# Formation energy and maximum atomic spin moment in a set of crystals of two elements

We calculated the formation energy and maximum atomic spin moment of 7 crystals of two elements with PBEsol, using Quantum ESPRESSO, and the results are collected in the table.

| crystal | formation energy (eV/atom) | max. spin moment of an atom (μB) |
|---|---|---|
| Mn3O4 (Fd-3m) | −1.60 | 3.537 |
| Fe2Pd (C2/c) | 0.06 | 2.784 |
| Fe2Pt (I4/mmm) | −0.07 | 2.747 |
| Mn3Pt (P-4m2) | −0.16 | 2.606 |
| CoCu2 (CdI2 type) | 0.11 | 1.625 |
| CoRu3 (P-6m2) | 0.11 | 0.000 |
| Co2Cu (P-3m1) | 0.08 | 1.665 |

The formation energy and the maximum atomic spin moment tend to run against each other. Where the formation energy is higher, the maximum atomic spin moment is mostly smaller. The tendency does not always hold. For Fe2Pd the formation energy is 0.06 eV/atom, for Mn3Pt it is −0.16 eV/atom. The maximum atomic spin moment of Fe2Pd is 2.784 μB, which is larger than the 2.606 μB of Mn3Pt. The 3 crystals that contain cobalt have a mean maximum atomic spin moment of 1.097 μB, the others one of 2.918 μB. Of all the crystals listed, Mn3O4 has the largest maximum atomic spin moment (3.537 μB) and CoRu3 the smallest (0.000 μB).